## Crystals that contain titanium: density of states near the Fermi level and Fermi velocity from calculations

What you see in the table are the density of states near the Fermi level and Fermi velocity of 14 crystals that contain titanium, calculated with MS2 using GPAW. The crystal structures were relaxed beforehand with PBEsol, and these calculations start from those structures. Unlike the other columns, the mean atomic mass is fixed by the formula alone.

| crystal | DOS within 0.2 eV of the Fermi level (states/eV per atom) | mean Fermi velocity (×10⁵ m/s) | mean atomic mass (u) |
|---|---|---|---|
| Ti2N (CdI2 type) | 0.96 | 2.263 | 36.58 |
| Ti2S (CdI2 type) | 0.41 | 2.363 | 42.60 |
| TiTe (NiAs type) | 0.57 | 2.595 | 87.73 |
| TiWN2 (P-6m2) | 0.18 | 2.601 | 64.93 |
| TiS (NiAs type) | 0.50 | 2.807 | 39.96 |
| TiNiSb (half-Heusler) | 0.83 | 3.059 | 76.11 |
| TiCoCu2 (Pmmm) | 0.65 | 3.414 | 58.47 |
| Ti2O (CdI2 type) | 0.34 | 4.085 | 37.24 |
| TiHgPd2 (Heusler) | 0.72 | 4.131 | 115.32 |
| TiSi (I-4m2) | 0.35 | 4.178 | 37.98 |
| TiMo (Cmmm) | 1.11 | 4.642 | 71.91 |
| TiAl3 (I4/mmm) | 0.42 | 4.809 | 32.20 |
| TiGa3 (I4/mmm) | 0.34 | 5.886 | 64.26 |
| TiTaGe2 (Pmm2) | 0.43 | 6.052 | 93.52 |

In this table there is no clear connection between the Fermi velocity and the mean atomic mass. The Fermi velocity spans from 2.263 ×10⁵ m/s for Ti2N up to 6.052 ×10⁵ m/s for TiTaGe2. TiHgPd2 (4.131 ×10⁵ m/s) and TiSi (4.178 ×10⁵ m/s) are close in Fermi velocity. In mean atomic mass they are clearly apart, at 115.32 u and 37.98 u.